Here, 11 point defects in crystals that contain selenium are listed with their maximum atomic spin moment and gap between filled and empty levels. Each value was computed with WC in SIESTA 5.4.2. These calculations start from structures that had already been relaxed with r2SCAN.

| crystal | crystal structure | defect | max. spin moment of an atom (μB) | gap between filled and empty levels (eV) |
|---|---|---|---|---|
| Zn4Hg2TeSe5 | P3m1 | 16.7% Tl | 0.19 | 0.0 |
| Mg2ZnSe2S | I-4m2 | 20% As | 0.55 | 0.3 |
| MgSe | wurtzite | P-doped, cell of 48 atoms | 0.61 | 0.3 |
| MnSe2O6 | P2_1/c | 12.5% Sb | 2.67 | 0.4 |
| Al4CdP4Se | R3m | Al vacancy (site 4 of 4), cell of 39 atoms | 0.25 | 0.0 |
| Mg2SeS | R3m | Mg vacancy (next to 1 S and 3 Se), cell of 31 atoms | 0.58 | 0.2 |
| MnCdSe2 | Cm | Mn-on-Cd antisite, cell of 32 atoms | 4.59 | 0.9 |
| Ag3SeNO3 | R3c | Sn-doped, cell of 32 atoms | 0.22 | 0.0 |
| Mg2CdSe3 | Cc | As-doped, cell of 36 atoms | 0.53 | 0.1 |
| WTeSe | – | Bi-doped, sheet, cell of 36 atoms | 0.26 | 0.1 |
| Mg5Te3Se2 | R-3m | Mn-doped, cell of 30 atoms | 4.55 | 0.5 |

Among these crystals, the maximum atomic spin moment is largest for the Mn-on-Cd antisite in MnCdSe2, with 4.59 μB. It is smallest for Zn4Hg2TeSe5 with 16.7% Tl, with 0.19 μB. Most crystals with a larger gap between filled and empty levels also show a larger maximum atomic spin moment. This does not have to hold for every pair. One exception can be seen when Mg2ZnSe2S with 20% As is compared with the Mg vacancy in Mg2SeS. Mg2ZnSe2S with 20% As has the larger gap between filled and empty levels, 0.3 eV against 0.2 eV. But its maximum atomic spin moment is smaller, 0.55 μB against 0.58 μB.